## Crystals of space group F-43m: lattice parameter a and bulk modulus

The values in this table are lattice parameter a and bulk modulus for 11 crystals of space group F-43m, calculated in SIESTA at the vdW-DF-cx level.

```
crystal     a (Å)  bulk modulus (GPa)
Li2InAg      6.57               50.87
Li2InNi      6.20               62.30
Li2InPd      6.39               64.44
LiMgAuSn     6.68               66.51
LiMgPdSn     6.50               75.04
Li2InPt      6.37               78.66
LiMgPtSn     6.49               88.20
LiTiAlPd     6.13              121.37
LiZrAlPd     6.34              121.51
LiHfAlPd     6.30              124.52
BaSrHfTiO6   8.08              176.92
```

The bulk modulus does not say much about the lattice parameter a here. The two do not follow any clear pattern. Along LiTiAlPd 6.13 Å, LiZrAlPd 6.34 Å, LiHfAlPd 6.30 Å, where one element goes down the group, the lattice parameter a is not monotonic. BaSrHfTiO6 has the largest lattice parameter a, at 8.08 Å, while LiTiAlPd has the smallest, at 6.13 Å.